Table of band gap, mean nearest-neighbour distance and ionisation energy for films with (100) faces

The band gap, mean nearest-neighbour distance and ionisation energy shown here were obtained from PBE calculations in the unnamed code for 11 films with (100) faces.

```
crystal          crystal structure    film  band gap (eV)  mean nearest-neighbour distance (Å)  ionisation energy (eV)
HfO2(100)                   Pca2_1   5.3 Å           4.11                               1.9992                    7.22
Mg2SnO4(100)                  Pbam  13.0 Å           1.70                               2.0163                    6.49
Al2O3(100)                    Pbcn  10.6 Å           3.94                               1.8485                    6.10
LaClO(100)                  P4/nmm   8.3 Å           4.21                               2.5492                    5.86
Li3AgBrCl3(100)               I4mm  12.9 Å           2.59                               2.4794                    5.79
ZnCd2Se2S(100)               I-4m2  10.5 Å           1.36                               2.4985                    5.70
GdScO3(100)                   Pnma   5.8 Å           2.76                               2.0529                    5.54
GaCuS2(100)                 Pmn2_1   7.5 Å           1.21                               2.2498                    5.34
Lu2Si3N4O3(100)            P-42_1m   3.8 Å           2.41                               1.7751                    5.26
TiNbO4(100)                P-42_1m   9.5 Å           0.15                               1.9042                    4.78
CuAsS(100)                    Pnma   5.7 Å           0.18                               2.2426                    4.47
```

The largest band gap in the table was found for LaClO(100), at 4.21 eV, while the smallest band gap was that of TiNbO4(100), at 0.15 eV. I found that a larger band gap usually went together with a higher ionisation energy. GdScO3(100) and Mg2SnO4(100) went against this. With 2.76 eV, GdScO3(100) had a larger band gap than Mg2SnO4(100), which had 1.70 eV. Even so, the ionisation energy of GdScO3(100), 5.54 eV, was lower than that of Mg2SnO4(100), 6.49 eV. Another exception was Lu2Si3N4O3(100) compared with ZnCd2Se2S(100). With 2.41 eV, Lu2Si3N4O3(100) had the larger band gap (against 1.36 eV for ZnCd2Se2S(100)), yet we obtained a lower ionisation energy for Lu2Si3N4O3(100), 5.26 eV against 5.70 eV. Averaged over the 3 crystals that contain sulfur, the band gap was 0.92 eV. For the other crystals it was 2.73 eV.